Listed below are 15 crystals of space group Im-3m together with their volume per atom and density, as calculated in VASP at the PBE level. Bear in mind that the mean atomic mass is a property of the formula alone and not an output of the calculations.

| crystal | volume per atom (Å³) | density (g/cm³) | mean atomic mass (u) |
|---|---|---|---|
| Cr3B4 | 9.10 | 5.19 | 28 |
| B7I | 9.77 | 4.30 | 25 |
| Hf5C3 | 14.52 | 13.27 | 116 |
| ScF6 | 16.50 | 2.29 | 23 |
| Ta4N | 16.60 | 14.76 | 148 |
| Zn4S | 19.57 | 4.98 | 59 |
| Ta4Br | 20.79 | 12.84 | 161 |
| Ta4Rh | 21.10 | 13.01 | 165 |
| Ta4Mo | 21.83 | 12.47 | 164 |
| BiSe4 | 30.33 | 5.75 | 105 |
| InTe4 | 34.70 | 5.98 | 125 |
| Ca4Au | 37.04 | 3.20 | 71 |
| Cs4La3B | 46.08 | 4.32 | 120 |
| Sr4La | 60.32 | 2.69 | 98 |
| Cs4Sb | 78.08 | 2.78 | 131 |

The density ranges from 2.29 g/cm³ for ScF6 up to 14.76 g/cm³ for Ta4N. The mean atomic mass and the density tend to rise together: a higher mean atomic mass mostly goes with a higher density. The trend does not hold for Cs4Sb and Cr3B4. Although the mean atomic mass of Cs4Sb is higher (131 u against 28 u), its density of 2.78 g/cm³ is lower than the 5.19 g/cm³ of Cr3B4. Cs4Sb has heavier atoms than Cr3B4 and is nonetheless the less dense of the two. This is explained fully by the volume per atom, 78.08 Å³ for Cs4Sb compared with 9.10 Å³ for Cr3B4, since density is mean atomic mass divided by that volume. If we separate out the 4 crystals that contain tantalum, their mean density comes to 13.27 g/cm³, compared with 4.98 g/cm³ for the rest.

Volumes calculated with PBE are usually a little larger than measured, so the densities are a little too low.